For 6 crystals of space group P-1 that contain oxygen, the band gap on the k-point mesh, maximum atomic spin moment, formation energy and volume per atom were calculated with PBE+U using VASP 6.6.1, and the results are given below. A gap below 0.1 eV counts as zero.

| crystal | gap on the k-point mesh (eV) | max. spin moment of an atom (μB) | formation energy (eV/atom) | volume per atom (Å³) |
|---|---|---|---|---|
| Na3Mn2FeO6 | 1.2 | 4.3 | -1.943 | 11.2 |
| Sr2FeB6O12 | 3.9 | 3.8 | -2.897 | 11.3 |
| BaCr2P4O14 | 3.1 | 2.9 | -2.809 | 13.8 |
| K6CoGe2O8 | 1.9 | 2.7 | -1.950 | 19.0 |
| V3Cd2NiO8 | 1.0 | 1.9 | -2.038 | 12.2 |
| Ni2B2O5 | 4.0 | 1.8 | -2.145 | 9.6 |

The band gap on the k-point mesh of Ni2B2O5, 4.0 eV, is the largest value in the table, and that of V3Cd2NiO8, 1.0 eV, is the smallest. Crystals with a larger band gap on the k-point mesh mostly have a lower formation energy. An exception is Na3Mn2FeO6, whose band gap on the k-point mesh of 1.2 eV is larger than that of V3Cd2NiO8 (1.0 eV), while its formation energy, -1.943 eV/atom, is higher than that of V3Cd2NiO8, -2.038 eV/atom.